Crystals that contain titanium, calculated density and net spin moment per atom

Calculated values (PBEsol, the unnamed code) of the density and net spin moment per atom are tabulated for 17 crystals that contain titanium.

```
crystal,structure,density (g/cm³),net moment per atom (μB)
TiCo2Sn,Heusler,8.72,0.50
GdY3Ti4O12,Pm,5.93,0.49
MgTi,P4/mmm,3.20,0.42
TiNbV2O8,Cmmm,4.94,0.25
La2TiNiO6,Fm-3m,6.87,0.20
ZrTiCoSi2,I-4m2,5.64,0.19
TiNiBi2Se6,R3,7.06,0.18
TiBe3,R-3m,3.10,0.17
TiVO4,Pnc2,4.58,0.17
TiVO4,Cmmm,4.50,0.17
TiVO4,Pmc2_1,2.83,0.16
Ti6NbCu4Mo,Pmmm,6.87,0.11
TiV3Mn4B4,Amm2,6.73,0.11
TiVSn2S8,C2/m,3.91,0.10
Ti3VO8,Immm,4.39,0.08
Ti3CrAlN5,Cm,5.46,0.08
La2TiGaO6,P4/mmm,6.93,0.07
```

The density is of no clear help in judging the net spin moment per atom for these crystals. The net spin moment per atom of TiCo2Sn, 0.50 μB, is the largest net spin moment per atom in the table. At the other end stands La2TiGaO6 with 0.07 μB.